This table holds formation energy and density for 12 crystals of space group Cmc2_1. The values come from PET-OMAD-S calculations run in UPET 0.3.1.

\begin{tabular}{lrr}
\hline
crystal & formation energy (eV/atom) & density (g/cm³) \\
\hline
ScAl2N3 & -1.57 & 3.397 \\
AlB2N3 & -1.26 & 3.497 \\
Mg2ZnSe2S & -1.09 & 3.560 \\
Mg2CdSe2S & -1.04 & 3.799 \\
Rb2Se3 & -0.80 & 4.212 \\
Ga3AsP2 & -0.37 & 4.581 \\
Mg2HgSe2S & -0.90 & 4.722 \\
In3P2N & -0.09 & 5.400 \\
LiSnSb & -0.25 & 5.631 \\
GeSnSe2 & -0.33 & 5.909 \\
MoAsP & -0.48 & 7.228 \\
WP2 & -0.46 & 9.370 \\
\hline
\end{tabular}

- The density and the formation energy tend to rise together: a higher density usually comes with a higher formation energy.
- An exception appears with WP2 (density 9.370 g/cm³, formation energy -0.46 eV/atom) and In3P2N (density 5.400 g/cm³, formation energy -0.09 eV/atom): the crystal with the higher density, WP2, has the lower formation energy.
- Of all entries, In3P2N has the highest formation energy (-0.09 eV/atom) and ScAl2N3 the lowest formation energy (-1.57 eV/atom).
- For the 4 crystals that contain phosphorus, the mean formation energy is -0.35 eV/atom. For all other crystals it is -0.91 eV/atom.